We calculated the gap between filled and empty levels, distance to the site's neighbours and maximum atomic spin moment of 7 point defects in crystals that contain tantalum with HSE06, using the unnamed plane-wave code. The table shows the results.

```
crystal    crystal structure                      defect  gap between filled and empty levels (eV)  mean distance to neighbours (Å)  max. spin moment of an atom (μB)
Ba5Ta4O15              P-3m1   H-doped, cell of 24 atoms                                     0.000                            2.014                               0.3
Ta2VO6              P4_2/mnm  Bi-doped, cell of 36 atoms                                     1.172                            2.269                               2.3
YTaO4                   C2/c                    12.5% Mo                                     2.252                            1.865                               0.6
TaBiO4                   P-1   P-doped, cell of 24 atoms                                     1.856                            2.531                               0.5
CaTa4O11              P6_322  Hf-doped, cell of 32 atoms                                     1.926                            2.073                               0.4
Ta2O5                   C2/c                      25% Ir                                     1.122                            1.946                               1.0
LiTaO3                   R3c  In-doped, cell of 40 atoms                                     1.183                            2.114                               0.6
```

The largest distance to the site's neighbours belongs to P-doped TaBiO4, at 2.531 Å, while YTaO4 with 12.5% Mo has the smallest, at 1.865 Å. No clear connection between the distance to the site's neighbours and the maximum atomic spin moment can be seen in this table.